The following table holds 7 crystals of space group R3 together with their lattice parameter a, band gap and effective electron mass, all calculated by me with optB88-vdW in SIESTA.

```
crystal,a (Å),band gap (eV),electron mass (mₑ)
Sc2GaInO6,5.35,2.953,0.430
LaScIn2O6,5.68,2.360,0.341
LuAlGa2O6,5.18,2.764,0.306
Mg6Se5S,7.33,2.767,0.204
MgZn5O6,5.69,1.343,0.198
LuAlGa2S6,6.38,1.010,0.182
LuAlGa2Se6,6.74,0.321,0.084
```

In most cases, the crystal with the larger effective electron mass also has the larger band gap. One counterexample is LaScIn2O6 compared with Mg6Se5S. Its effective electron mass is larger (0.341 mₑ versus 0.204 mₑ), while its band gap is smaller (2.360 eV versus 2.767 eV).

I average the effective electron mass separately: 0.319 mₑ for the 4 crystals that contain oxygen, and 0.157 mₑ for the rest. Among these crystals, the effective electron mass of Sc2GaInO6 is largest, at 0.430 mₑ, while that of LuAlGa2Se6 is smallest, at 0.084 mₑ.